Results for films that contain sulfur: band gap, surface energy and ionisation energy

We calculate the band gap, surface energy and ionisation energy of 13 films that contain sulfur with PBEsol, using the unnamed code, and collect the results in the table below.

```
crystal           crystal structure    film  band gap (eV)  surface energy (J/m²)  ionisation energy (eV)
Cu2GeSe2S(100)               Cmc2_1  11.5 Å            0.5                  0.225                     4.8
Ag2S(100)                  P4_32_12   4.5 Å            0.5                  0.435                     4.9
RuS2(001)                      Pa-3  11.2 Å            0.8                  1.404                     5.1
CdHgS2(100)                  Pna2_1  10.8 Å            0.9                  0.293                     5.7
InAg2BS4(100)                   I-4  11.1 Å            1.1                  0.674                     4.9
BaTiS4(001)                    C2/c  13.9 Å            1.2                  0.316                     5.2
Cd2SeS(110)                   I-42d   8.4 Å            1.5                  0.374                     5.9
CdS(10-10)                 wurtzite   3.6 Å            2.0                  0.320                     5.7
Al2S3(10-10)                   R-3c   7.0 Å            2.2                  0.578                     6.3
Zn2SeS(010)                      Cm   3.9 Å            2.6                  0.372                     5.9
MgZn2CdS4(11-20)               P3m1   3.9 Å            2.9                  0.402                     6.3
SrSO3(010)                   P2_1/m  15.7 Å            3.9                  0.575                     5.9
KCSN(010)                      Pbcm   9.9 Å            4.2                  0.182                     6.0
```

In most cases a higher ionisation energy comes with a larger band gap. Al2S3(10-10) departs from this tendency. Its ionisation energy is higher than that of SrSO3(010) (6.3 eV against 5.9 eV), but its band gap is smaller (2.2 eV against 3.9 eV).